Listed are 9 crystals of space group Cm with their volume per atom and band gap, as calculated with PBEsol in VASP.

```
crystal       volume per atom (Å³)  band gap (eV)
MnZnO2                      12.101          0.000
Cs4As3Cl3                   40.318          0.455
Zn3HgTe2Se2                 26.642          0.240
Al3In2Sb3As2                28.435          0.413
Si4GeSn2C3                  16.111          0.000
Al4GaSb3As2                 26.536          0.369
GaIn4BAs3P3                 23.013          0.211
Ta3Nb3As5P                  16.846          0.000
AlGa2Au3Te6                 30.162          0.000
```

In most cases the band gap is larger where the volume per atom is larger. AlGa2Au3Te6 departs from this: its volume per atom is larger than that of Al4GaSb3As2 (30.162 Å³ against 26.536 Å³), yet its band gap is smaller (0.000 eV against 0.369 eV). The mean band gap is 0.290 eV for the 5 crystals that contain arsenic and 0.060 eV for the remainder.